For 17 crystals of space group Cm, the volume per atom and density were calculated with PBEsol. The calculations were done in GPAW. The table shows the results. The mean atomic mass follows from the formula alone. No calculation was needed for it.

| crystal | volume per atom (Å³) | mean atomic mass (u) | density (g/cm³) |
|---|---|---|---|
| Si3SnC4 | 11.89 | 31 | 4.4 |
| Zn2Al5Cu3 | 14.55 | 46 | 5.2 |
| LiGaSeS | 21.47 | 47 | 3.6 |
| AlIn2PN2 | 16.72 | 53 | 5.2 |
| AlIn3N4 | 14.08 | 53 | 6.3 |
| Si3GeSn | 23.16 | 55 | 4.0 |
| Al5Ni2CuPtIr | 13.98 | 70 | 8.4 |
| SiGe2Sn | 24.72 | 73 | 4.9 |
| Si3Sn6C | 25.04 | 81 | 5.4 |
| Nb3W3C5 | 11.41 | 81 | 11.8 |
| In7As3P4 | 26.42 | 82 | 5.2 |
| SiGe4Sn3 | 26.76 | 84 | 5.2 |
| Sn2SeS | 24.62 | 87 | 5.9 |
| Ta3NbAs4P4 | 16.66 | 88 | 8.8 |
| AlIn6Sb2As5 | 28.91 | 95 | 5.5 |
| Ga2InSb2As | 28.39 | 95 | 5.6 |
| Ge3Pb | 26.81 | 106 | 6.6 |

The table spans values of the volume per atom from 11.41 Å³ to 28.91 Å³. The top value is found for AlIn6Sb2As5. The bottom value is found for Nb3W3C5. When the mean atomic mass is higher, the volume per atom is usually larger too.

One exception can be seen when Nb3W3C5 is compared with LiGaSeS. Nb3W3C5 has the higher mean atomic mass, 81 u against 47 u. But its volume per atom is smaller, 11.41 Å³ against 21.47 Å³. Likewise, Ta3NbAs4P4 and SiGe2Sn go against the tendency. The mean atomic mass is higher for Ta3NbAs4P4 (88 u) than for SiGe2Sn (73 u). The volume per atom of Ta3NbAs4P4 (16.66 Å³) is nevertheless smaller than that of SiGe2Sn (24.72 Å³). The mean volume per atom differs between two groups. It is 16.11 Å³ for the 3 crystals that contain carbon. It is 21.95 Å³ for the others. Compare Sn2SeS and Ta3NbAs4P4. Their mean atomic mass is almost the same, 87 u and 88 u. Their volume per atom is not, with 24.62 Å³ for Sn2SeS and 16.66 Å³ for Ta3NbAs4P4.